# Crystals of space group P6_3/mmc that contain lead, elastic constant C13 and minimum optical phonon frequency

This entry collects 6 crystals of space group P6_3/mmc that contain lead. For each one I list the elastic constant C13 and minimum optical phonon frequency, calculated in UPET at the PET-OMat-S level.

| crystal | C13 (GPa) | min. optical phonon at Γ (cm⁻¹) |
|---|---|---|
| Li2InPb | -1 | -32 |
| Na2SnPb | 9 | -32 |
| GdInPb | 23 | -33 |
| GdHgPb | 30 | -40 |
| GdAgPb | 42 | -66 |
| ZrCuPb | 69 | -75 |

As a rough rule, a higher elastic constant C13 comes with a lower minimum optical phonon frequency in these crystals.

I have written imaginary phonon frequencies as negative values in the table. A structure with any of them is not stable in this form.